The calculations used PBE as implemented in VASP 6.6.1. They were carried out for 10 crystals that contain tellurium. The table gives the resulting density, volume per atom and formation energy. The mean atomic mass depends only on the formula. It is not an output of the calculations.

```
crystal	density (g/cm³)	volume per atom (Å³)	formation energy (eV/atom)	mean atomic mass (u)
TlBiTeSe (P4/mmm)	8.2	31.5	-0.2148	155.0
Ta3SnTe6 (P6_3/mcm)	8.0	29.8	-0.2867	142.7
CaPb2TeO6 (Fm-3m)	7.7	14.7	-1.5281	67.8
InSbTe3 (Immm)	6.4	31.9	-0.1344	123.9
CdHgTeS (P3m1)	6.2	31.5	-0.2747	118.2
GaInTeSe (P4/mmm)	6.1	26.6	-0.2828	97.8
Zn3Cd5Te8 (Cm)	5.5	33.6	-0.4480	111.2
Zn6Te3SeS2 (P31m)	5.0	25.3	-0.5552	76.5
CaZnCdTe3 (P3m1)	4.5	36.5	-0.7192	100.1
Li6SbPTe8 (Amm2)	4.3	29.3	-0.4524	75.9
```

No crystal in the table exceeds the formation energy of InSbTe3, which is -0.1344 eV/atom. None falls below that of CaPb2TeO6, which is -1.5281 eV/atom. The table shows a tendency. A higher formation energy usually comes with a higher mean atomic mass. CdHgTeS and Ta3SnTe6 go against this tendency. CdHgTeS has the higher formation energy, -0.2747 eV/atom against -0.2867 eV/atom. Yet its mean atomic mass is lower, 118.2 u against 142.7 u. Zn3Cd5Te8 and Li6SbPTe8 have nearly the same formation energy, -0.4480 eV/atom and -0.4524 eV/atom. Their mean atomic masses differ clearly, 111.2 u against 75.9 u.